Minimum direct gap and electron affinity across a set of sheets that contain indium

Using VASP with r2SCAN, the minimum direct gap and electron affinity were calculated for 6 sheets that contain indium. The table below shows what came out. These calculations did not relax the structures themselves. The structures had already been relaxed with PBE+D3(BJ).

\begin{tabular}{lrrr}
\hline
crystal & form & minimum direct gap (eV) & electron affinity (eV) \\
\hline
InAgI4 & single layer & 1.2 & 4.803 \\
MgIn2Se4 & 2 layers & 1.0 & 4.571 \\
InSe & turned 180°, Se over a hollow & 1.4 & 4.497 \\
InS & parallel, S over S & 2.1 & 4.462 \\
In2Te5 & 2 layers & 1.3 & 4.054 \\
InTe & turned 180°, Te over In & 1.5 & 4.025 \\
\hline
\end{tabular}

The crystal with the largest minimum direct gap is InS (2.1 eV), and the one with the smallest minimum direct gap is MgIn2Se4 (1.0 eV). In this table, a larger electron affinity mostly comes with a smaller minimum direct gap. We should read this as a tendency, since not every pair of crystals follows it. One exception is given by InAgI4 and MgIn2Se4, with values of electron affinity of 4.803 eV and 4.571 eV and values of minimum direct gap of 1.2 eV and 1.0 eV. Here the crystal with the larger electron affinity, InAgI4, has the larger minimum direct gap.